Films with (110) faces that contain selenium: calculated band gap and ionisation energy

Using SIESTA 5.4.2 at the LDA level, we calculated the band gap and ionisation energy of 10 films with (110) faces that contain selenium. The results are tabulated below.

| crystal | crystal structure | film | band gap (eV) | ionisation energy (eV) |
|---|---|---|---|---|
| GaCuSe2(110) | I-42d | 4.0 Å | 1.99 | 5.734 |
| GeSnSe2(110) | Cmc2_1 | 4.2 Å | 1.51 | 5.813 |
| CdSe(110) | zinc blende | 10.8 Å | 1.31 | 5.926 |
| Cd2TeSe(110) | – | 9 Å, Se at the surface | 1.27 | 5.669 |
| SrSe(110) | rock salt | 6.6 Å | 1.03 | 3.457 |
| Pb2SeS(110) | P4/mmm | 11.9 Å | 0.96 | 4.523 |
| HgSe(110) | zinc blende | 8.7 Å | 0.82 | 5.477 |
| InCuSe2(110) | I-42d | 8.2 Å | 0.73 | 5.331 |
| Hg3TeSe2(110) | – | 7 Å, Se at the surface | 0.73 | 5.595 |
| SnPb2TeSe2(110) | I4/mmm | 9.2 Å | 0.29 | 4.285 |

As a rule, though not in every case, the band gap is larger where the ionisation energy is higher. The tendency does not hold for Hg3TeSe2(110) and SrSe(110). The ionisation energy is 5.595 eV for Hg3TeSe2(110) and 3.457 eV for SrSe(110), while the band gap is 0.73 eV and 1.03 eV respectively, so the band gap of Hg3TeSe2(110) is smaller. Averaged over the 3 crystals that contain tellurium, the band gap is 0.76 eV. The remaining crystals average 1.19 eV.